Comparison of crystals with the bcc structure by lattice parameter a and longitudinal speed of sound

We calculated the lattice parameter a and longitudinal speed of sound for 8 crystals with the bcc structure using PET-MAD-S 1.6 in UPET 0.3.1, and the results are gathered in the table.

<table>
<tr><th>crystal</th><th>a (Å)</th><th>longitudinal speed of sound (km/s)</th></tr>
<tr><td>Ba</td><td>5.0126</td><td>2.194</td></tr>
<tr><td>Sb</td><td>3.7718</td><td>3.208</td></tr>
<tr><td>Nb</td><td>3.3156</td><td>3.720</td></tr>
<tr><td>Ta</td><td>3.3097</td><td>3.331</td></tr>
<tr><td>W</td><td>3.1706</td><td>4.578</td></tr>
<tr><td>Mo</td><td>3.1621</td><td>5.547</td></tr>
<tr><td>V</td><td>2.9980</td><td>4.964</td></tr>
<tr><td>Cr</td><td>2.8391</td><td>6.518</td></tr>
</table>

Of all entries, Cr has the highest longitudinal speed of sound (6.518 km/s) and Ba has the lowest longitudinal speed of sound (2.194 km/s). Looking down the table, you will see that a lower longitudinal speed of sound mostly comes with a larger lattice parameter a, although not in every case. There are exceptions, Nb among them. Its lattice parameter a (3.3156 Å) is larger than that of Ta (3.3097 Å), while its longitudinal speed of sound (3.720 km/s) is higher than that of Ta (3.331 km/s).